**Effective hole mass and band gap of crystals that contain lithium**

These 6 crystals that contain lithium are listed with their effective hole mass and band gap, which we calculated with PBE in VASP 6.6.1. The mean atomic mass is not a calculated result. It follows directly from the formula.

| crystal | structure | hole mass (mₑ) | band gap (eV) | mean atomic mass (u) |
|---|---|---|---|---|
| Li3AuO2 | R-3c | 1.87 | 3.15 | 41.6 |
| Li3AgBrCl3 | I4mm | 1.39 | 2.35 | 39.4 |
| LiLaZrHfO6 | I-4 | 1.16 | 3.72 | 51.2 |
| LiAgCO3 | Pm | 1.16 | 1.54 | 29.1 |
| K2Li2GeSe4 | Fddd | 1.10 | 1.34 | 53.4 |
| NaLiAg2Te2 | P-3m1 | 0.19 | 0.54 | 83.5 |

Looking at band gap, the range runs from 0.54 eV for NaLiAg2Te2 up to 3.72 eV for LiLaZrHfO6. As the band gap goes up, the effective hole mass mostly goes up with it. Compare LiLaZrHfO6 and Li3AgBrCl3. The band gap of LiLaZrHfO6 is larger (3.72 eV against 2.35 eV), but its effective hole mass is smaller (1.16 mₑ against 1.39 mₑ). The 3 crystals that contain oxygen have a mean band gap of 2.80 eV. For the others it is 1.41 eV. The band gaps here come from PBE, which usually puts them below the measured values. One limit of these calculations is that they do not show whether the crystals can be made. Some of them are purely on paper.